This table gathers ionisation energy, band gap and electron affinity for 14 films that contain mercury. All of them came from HSEsol calculations run in VASP 6.6.1. The atomic positions and cells came from an earlier relaxation with PBEsol.

| crystal | crystal structure | film | ionisation energy (eV) | band gap (eV) | electron affinity (eV) |
|---|---|---|---|---|---|
| Zn2Hg2SeS3(11-20) | – | 8 Å, Se at the surface | 6.355 | 2.294 | 4.06 |
| Zn2Hg2TeS3(11-20) | – | 8 Å, Te at the surface | 6.016 | 2.313 | 3.70 |
| ZnHgSeS(11-20) | P3m1 | 8.0 Å | 6.261 | 2.131 | 4.13 |
| CdHgSeS(11-20) | R3m | 4.2 Å | 6.204 | 2.387 | 3.82 |
| Hg2SeS(11-20) | P3m1 | 4.3 Å | 6.122 | 2.286 | 3.84 |
| HgCdTe2(100) | Pmn2_1 | 9.2 Å | 5.756 | 1.857 | 3.90 |
| ZnHgS2(11-20) | – | 8 Å, S at the surface | 6.503 | 2.344 | 4.16 |
| Cd2HgSeS2(11-20) | P3m1 | 8.4 Å | 6.340 | 2.057 | 4.28 |
| Hg5Te4Se(010) | Cm | 9.1 Å | 5.482 | 1.217 | 4.27 |
| ZnCdHgTe3(11-20) | P3m1 | 6.7 Å | 5.643 | 1.997 | 3.65 |
| HgTe(110) | zinc blende | 11.5 Å | 5.301 | 0.955 | 4.35 |
| Hg2TeSe(11-20) | R3m | 6.7 Å | 5.581 | 1.327 | 4.25 |
| MgHgTeSe(11-20) | P3m1 | 6.7 Å | 6.257 | 2.304 | 3.95 |
| Zn3Hg3Se4S2(100) | – | 11 Å, S at the surface | 6.255 | 1.767 | 4.49 |

Broadly, the crystals with the higher ionisation energies were also those with the larger band gaps. A counterexample came from Cd2HgSeS2(11-20) and Zn2Hg2TeS3(11-20): with 6.340 eV the ionisation energy of Cd2HgSeS2(11-20) was higher than the 6.016 eV of Zn2Hg2TeS3(11-20), but its band gap of 2.057 eV was smaller than 2.313 eV.

Among the 8 crystals that contain sulfur, the band gap averaged 2.197 eV, against 1.609 eV among the rest. The band gap ranged from 0.955 eV for HgTe(110) to 2.387 eV for CdHgSeS(11-20).